### Mean nearest-neighbour distance and density of crystals that contain copper from calculation

Here you find 8 crystals that contain copper with their mean nearest-neighbour distance and density, each calculated with AM05 in SIESTA.

| crystal | structure | mean nearest-neighbour distance (Å) | density (g/cm³) |
|---|---|---|---|
| LiLaCu2P2 | P-3m1 | 2.4977 | 5.9 |
| Sc4CuAu3 | Im-3m | 2.8706 | 9.5 |
| Al2CuAg2 | Immm | 2.6601 | 7.3 |
| CuS | P6_3mc | 2.2298 | 4.6 |
| CuRh | P4/mmm | 2.5975 | 11.0 |
| NiCu3 | Cu3Au type | 2.4907 | 9.5 |
| In2Cu3Ag3 | Pmm2 | 2.7521 | 9.6 |
| YCuO2 | R-3m | 1.9325 | 5.0 |

You can see a tendency for the mean nearest-neighbour distance to be larger where the density is higher. The tendency breaks for CuRh and Sc4CuAu3. With 11.0 g/cm³ against 9.5 g/cm³, the density of CuRh is higher, yet its mean nearest-neighbour distance (2.5975 Å) is smaller than that of Sc4CuAu3 (2.8706 Å). The density is highest for CuRh, at 11.0 g/cm³, and lowest for CuS, at 4.6 g/cm³.